Calculated densities of states near the Fermi level of 10 crystals that contain zirconium (revPBE, SIESTA). Structures were relaxed beforehand with r2SCAN. The mean atomic mass requires no calculation, only the formula.

| crystal | structure | mean atomic mass (u) | DOS within 0.2 eV of the Fermi level (states/eV per atom) |
|---|---|---|---|
| ZrNi | Cmcm | 75 | 0.67 |
| ZrPtSi2 | Pmma | 86 | 0.53 |
| ZrTiNb2N4 | I-4m2 | 48 | 0.46 |
| ZrPt | Cmcm | 143 | 0.45 |
| ZrTi4N5 | I4/m | 35 | 0.42 |
| Zr3Ti2N5 | C2/m | 44 | 0.39 |
| ZrTi3Si2Ge2 | Pm | 55 | 0.39 |
| ZrHf2TiN4 | I-4m2 | 69 | 0.35 |
| ZrSi | Cmcm | 60 | 0.28 |
| ZrHf2TiSi4 | Pm | 76 | 0.26 |

No clear link between mean atomic mass and density of states near the Fermi level appears in these data. Although ZrNi and ZrHf2TiSi4 have almost equal mean atomic mass (75 u, 76 u), the density of states near the Fermi level is 0.67 states/eV per atom for ZrNi and 0.26 states/eV per atom for ZrHf2TiSi4.